For 7 crystals with the wurtzite structure, the lattice parameter c and maximum zone-centre phonon frequency without LO shift were calculated with MACE-MPA-0+D3(BJ) in MACE. The values are collected in the following table.

```
crystal  c (Å)  max. phonon at Γ, no LO shift (cm⁻¹)
LiCl     6.190                                 374.6
ZnS      6.236                                 331.7
MgO      5.099                                 529.1
ZnTe     7.078                                 180.1
ZnO      5.282                                 521.3
CuCl     6.306                                 266.2
ZnSe     6.574                                 212.0
```

The maximum zone-centre phonon frequency without LO shift ranges from 180.1 cm⁻¹ for ZnTe to 529.1 cm⁻¹ for MgO. The crystal ranked first by lattice parameter c is ranked last by maximum zone-centre phonon frequency without LO shift, and this reversal holds throughout the table. The maximum zone-centre phonon frequency without LO shift falls steadily along the series ZnO 521.3 cm⁻¹, ZnS 331.7 cm⁻¹, ZnSe 212.0 cm⁻¹, ZnTe 180.1 cm⁻¹, in which one element descends its group of the periodic table.